### The effective electron masses of crystals that contain yttrium

For 15 crystals that contain yttrium, we calculated the effective electron masses with PBEsol in CP2K, and the results are listed in the table. The structures used here had already been relaxed with another method, r2SCAN. The mean atomic mass follows from the formula of each crystal and was not calculated.

| crystal | mean atomic mass (u) | electron mass (mₑ) |
|---|---|---|
| LaYNb2O8 (P2) | 45.1 | 1.72 |
| Na3YBr6 (Fm-3m) | 63.7 | 0.40 |
| YAlO3 (Imma) | 32.8 | 0.74 |
| Y12SiO20 (I23) | 42.9 | 3.39 |
| Y2Sc3Al2InN8 (Pmm2) | 37.1 | 0.32 |
| YTaNbInO8 (P2) | 50.5 | 1.77 |
| YScB2S6 (R-3) | 34.8 | 0.91 |
| Y2TaNbO8 (C2) | 48.3 | 2.94 |
| Y2O3 (Pbcn) | 45.2 | 1.13 |
| LuYGa2O6 (Imm2) | 49.9 | 0.40 |
| Rb2YAgCl6 (Fm-3m) | 58.0 | 0.37 |
| Li3YBr6 (Fm-3m) | 58.9 | 0.42 |
| LaYO3 (P3m1) | 55.2 | 0.99 |
| Y3Ta2Al3O14 (C2) | 42.4 | 1.78 |
| YTaNbAlO8 (P2) | 43.1 | 4.23 |

Knowing the mean atomic mass of a crystal here tells you little about its effective electron mass. It helps to group the crystals. Those that contain tantalum, 4 in all, have a mean effective electron mass of 2.68 mₑ, while the others come to 0.98 mₑ. Y3Ta2Al3O14 and YTaNbAlO8 have nearly the same mean atomic mass, 42.4 u and 43.1 u, but clearly different effective electron masses: 1.78 mₑ and 4.23 mₑ. Not every crystal in this list is necessarily one that can be made. Calculations like these do not decide that, and some of the crystals exist only on paper.